Using UPET and PET-OMat-S, we obtained the bulk modulus, elastic constant C44 and volume per atom of 14 crystals that contain arsenic, listed in the table that follows.

| crystal | structure | bulk modulus (GPa) | C44 (GPa) | volume per atom (Å³) |
|---|---|---|---|---|
| Mg2AsBr | R3m | 21.3 | 6 | 29.93 |
| SrMnBiAs | I4/mmm | 16.1 | 16 | 27.08 |
| CdGeAsN | P3m1 | 65.8 | 18 | 20.18 |
| Ba2Ca3As2O2 | I4/mmm | 42.8 | 20 | 25.36 |
| SrRhAs | P6_3/mmc | 67.0 | 24 | 23.79 |
| AlGa3Sb2As2 | P3m1 | 49.8 | 25 | 26.99 |
| Li2TiCoAs2 | P-4m2 | 58.0 | 26 | 15.98 |
| Al3In2SbAs4 | R3m | 54.4 | 27 | 27.18 |
| Al4CdAs4Se | R3m | 61.7 | 29 | 24.58 |
| In5As2P3 | I-4m2 | 53.8 | 38 | 27.70 |
| AlGa2In2As5 | I-4m2 | 55.6 | 41 | 25.97 |
| In4B4AsP3N4 | P3m1 | 118.5 | 49 | 14.40 |
| Rh4SnAs | R-3m | 164.6 | 62 | 17.21 |
| Cu6PtAs | Fm-3m | 150.6 | 66 | 13.02 |

Crystals with a larger volume per atom mostly show a lower bulk modulus, although not every pair need follow this. The trend does not hold for SrRhAs and Li2TiCoAs2. Although the volume per atom of SrRhAs is larger (23.79 Å³ versus 15.98 Å³), its bulk modulus (67.0 GPa) is higher than that of Li2TiCoAs2 (58.0 GPa). The bulk modulus ranges from 16.1 GPa for SrMnBiAs to 164.6 GPa for Rh4SnAs.

Calculations of this kind do not tell us whether all of these crystals can be made, and some of them exist only on paper.